Computed entropy at 298 K, heat capacity at 300 K and volume per atom of crystals that contain ruthenium

Using UPET with PET-OMAD-S, the entropy at 298 K, heat capacity at 300 K and volume per atom were calculated for 7 crystals that contain ruthenium, and the table below presents them side by side. Mean atomic mass is included for comparison, but it comes from the formula and not from the calculations.

```
crystal                entropy at 298 K (J/(K·mol of atoms))  mean atomic mass (u)  isobaric heat capacity at 300 K (J/(K·mol of atoms))  volume per atom (Å³)
RuMoSi (half-Heusler)                                   25.2                  75.0                                                 22.56                 15.85
RuOsSi2 (P4/mmm)                                        26.0                  86.9                                                 22.67                 12.49
In2Ru (Fddd)                                            37.9                 110.2                                                 24.60                 17.98
Al3Rh2Ru (P-3m1)                                        24.8                  64.6                                                 22.49                 13.07
RuB2 (Fddd)                                             13.0                  40.9                                                 17.11                  8.75
SrCaRu4P4 (Cmmm)                                        26.9                  65.6                                                 22.27                 16.70
RhRu (P-3m1)                                            28.4                 102.0                                                 23.48                 13.38
```

The two ends of the table in heat capacity at 300 K are In2Ru, with 24.60 J/(K·mol of atoms), and RuB2, with 17.11 J/(K·mol of atoms), the former having the highest heat capacity at 300 K and the latter the lowest heat capacity at 300 K. Crystals with a higher mean atomic mass tend to have a higher heat capacity at 300 K as well, although this is a tendency rather than a strict rule. Compare SrCaRu4P4 with Al3Rh2Ru: SrCaRu4P4 has the higher mean atomic mass, 65.6 u against 64.6 u, while its heat capacity at 300 K of 22.27 J/(K·mol of atoms) is lower than the 22.49 J/(K·mol of atoms) of Al3Rh2Ru.